Calculations with revPBE, performed in FLEUR MaX-R8.1, provide the degree of spin polarisation near the Fermi level and maximum atomic spin moment of the 9 crystals that contain cobalt gathered in the following table. Before these calculations, the crystal structures had been relaxed with PBE. Note that the mean atomic mass is determined by the composition, not by the calculations.

```json
[
  {"crystal": "CoAg (P-3m1)", "mean atomic mass (u)": 83, "degree of spin polarisation (%)": 49, "max. spin moment of an atom (μB)": 1.8},
  {"crystal": "InCoNi (P6_3/mmc)", "mean atomic mass (u)": 77, "degree of spin polarisation (%)": 49, "max. spin moment of an atom (μB)": 0.9},
  {"crystal": "ScCo2 (cubic Laves)", "mean atomic mass (u)": 54, "degree of spin polarisation (%)": 54, "max. spin moment of an atom (μB)": 1.2},
  {"crystal": "AlCo2Ni (I4/mmm)", "mean atomic mass (u)": 51, "degree of spin polarisation (%)": 71, "max. spin moment of an atom (μB)": 1.4},
  {"crystal": "CoRu7 (Pmmm)", "mean atomic mass (u)": 96, "degree of spin polarisation (%)": 7, "max. spin moment of an atom (μB)": 1.2},
  {"crystal": "Fe3Co2Pd (Cmmm)", "mean atomic mass (u)": 65, "degree of spin polarisation (%)": 72, "max. spin moment of an atom (μB)": 3.0},
  {"crystal": "TiCo (CsCl type)", "mean atomic mass (u)": 53, "degree of spin polarisation (%)": 51, "max. spin moment of an atom (μB)": 1.0},
  {"crystal": "CoO (rock salt)", "mean atomic mass (u)": 37, "degree of spin polarisation (%)": 81, "max. spin moment of an atom (μB)": 2.6},
  {"crystal": "CoCu2 (I4/mmm)", "mean atomic mass (u)": 62, "degree of spin polarisation (%)": 61, "max. spin moment of an atom (μB)": 1.7}
]
```

On the whole, the degree of spin polarisation near the Fermi level is lower where the mean atomic mass is higher, although the trend is not strict. Not every pair follows this pattern. Although Fe3Co2Pd has a higher mean atomic mass than TiCo, 65 u versus 53 u, its degree of spin polarisation near the Fermi level of 72 % is higher than that of TiCo, which is 51 %. In terms of degree of spin polarisation near the Fermi level, the table spans from CoRu7, at 7 %, up to CoO, at 81 %.